Sheets that contain sulfur: computed mean nearest-neighbour distance and band gap

For 12 sheets that contain sulfur we compute the mean nearest-neighbour distance and band gap with r2SCAN+D3(BJ) in GPAW 26.7.0. The table gives the values.

```json
[
  {"crystal": "Sn4TeSe4S3", "form": "single layer", "mean nearest-neighbour distance (Å)": 2.65, "band gap (eV)": 1.0},
  {"crystal": "ZrSnSe2S2", "form": "single layer", "mean nearest-neighbour distance (Å)": 2.60, "band gap (eV)": 0.2},
  {"crystal": "Hf2SeS3", "form": "3 layers", "mean nearest-neighbour distance (Å)": 2.56, "band gap (eV)": 1.2},
  {"crystal": "TaSnS4", "form": "2 layers", "mean nearest-neighbour distance (Å)": 2.48, "band gap (eV)": 0.0},
  {"crystal": "TaS2", "form": "4 layers", "mean nearest-neighbour distance (Å)": 2.47, "band gap (eV)": 0.0},
  {"crystal": "GaIn2SeS3", "form": "single layer", "mean nearest-neighbour distance (Å)": 2.46, "band gap (eV)": 0.0},
  {"crystal": "Ga4Se3S", "form": "4 layers", "mean nearest-neighbour distance (Å)": 2.41, "band gap (eV)": 1.8},
  {"crystal": "ZnIn2S4", "form": "single layer", "mean nearest-neighbour distance (Å)": 2.41, "band gap (eV)": 0.0},
  {"crystal": "NbGaSe2S2", "form": "single layer", "mean nearest-neighbour distance (Å)": 2.39, "band gap (eV)": 0.3},
  {"crystal": "ReWMoS6", "form": "single layer", "mean nearest-neighbour distance (Å)": 2.38, "band gap (eV)": 0.0},
  {"crystal": "Al2SeS", "form": "single layer", "mean nearest-neighbour distance (Å)": 2.38, "band gap (eV)": 2.3},
  {"crystal": "VS2", "form": "4 layers", "mean nearest-neighbour distance (Å)": 2.34, "band gap (eV)": 0.0}
]
```

The mean nearest-neighbour distance spans from 2.34 Å for VS2 to 2.65 Å for Sn4TeSe4S3. We find no clear connection between the mean nearest-neighbour distance and the band gap here. The mean nearest-neighbour distance barely separates NbGaSe2S2 (2.39 Å) from Al2SeS (2.38 Å), while the band gap does: 0.3 eV against 2.3 eV.